**Table of net spin moment per atom and Fermi velocity for crystals that contain nickel**

The table lists the net spin moment per atom and Fermi velocity of 7 crystals that contain nickel, calculated with r2SCAN+rVV10 in the unnamed code. The crystal structures had been relaxed beforehand with PBE. Unlike the other columns, the mean atomic mass does not come from the calculations but from the formula.

| crystal | net moment per atom (μB) | mean Fermi velocity (×10⁵ m/s) | mean atomic mass (u) |
|---|---|---|---|
| MnFeNi (I4mm) | 2.2 | 4.5 | 56.5 |
| FeNi (P4/mmm) | 1.8 | 5.3 | 57.3 |
| Fe2CoNi (Cm) | 2.0 | 3.6 | 57.3 |
| MnCo2Ni (Pmm2) | 1.9 | 3.0 | 57.9 |
| FeNi3 (Fm-3m) | 1.2 | 2.4 | 58.0 |
| Ni3Ru (R-3m) | 0.6 | 2.9 | 69.3 |
| Ni3Ir (R-3m) | 0.8 | 3.2 | 92.1 |

FeNi marks the upper end of the Fermi velocity range with 5.3 ×10⁵ m/s, and FeNi3 the lower end with 2.4 ×10⁵ m/s. Across the table, the mean atomic mass largely falls as the Fermi velocity rises.

The trend does not hold for Ni3Ir compared with FeNi3. With a Fermi velocity of 3.2 ×10⁵ m/s against 2.4 ×10⁵ m/s, Ni3Ir still has the higher mean atomic mass, 92.1 u against 58.0 u. Splitting the table into the 4 crystals that contain iron and the rest gives mean Fermi velocities of 4.0 ×10⁵ m/s and 3.0 ×10⁵ m/s.